The table below gives the formation energy and density of states near the Fermi level of 9 crystals that contain tungsten, all calculated with LDA in VASP.

| crystal | structure | formation energy (eV/atom) | DOS within 0.2 eV of the Fermi level (states/eV per atom) |
|---|---|---|---|
| W2N | I4_1/amd | -0.378 | 0.591 |
| ZrWSi | Ima2 | -0.456 | 0.538 |
| WMoN | R3m | -0.469 | 0.536 |
| Ta2WN3 | P-6 | -1.141 | 0.363 |
| WMo3 | Immm | -0.008 | 0.576 |
| Nb2W3Mo2 | C2/m | -0.072 | 0.464 |
| AlNiWMo | F-43m | -0.015 | 0.832 |
| Hf2W2N5 | C2/m | -1.389 | 0.206 |
| Rh2W | Cmcm | -0.243 | 0.798 |

The density of states near the Fermi level is highest for AlNiWMo and lowest for Hf2W2N5, the two values being 0.832 states/eV per atom and 0.206 states/eV per atom. As a rule, though not without exceptions, the crystals whose density of states near the Fermi level is higher also have the higher formation energy. One exception is W2N: its density of states near the Fermi level of 0.591 states/eV per atom is higher than the 0.464 states/eV per atom of Nb2W3Mo2, but its formation energy, -0.378 eV/atom, is lower than that of Nb2W3Mo2, -0.072 eV/atom.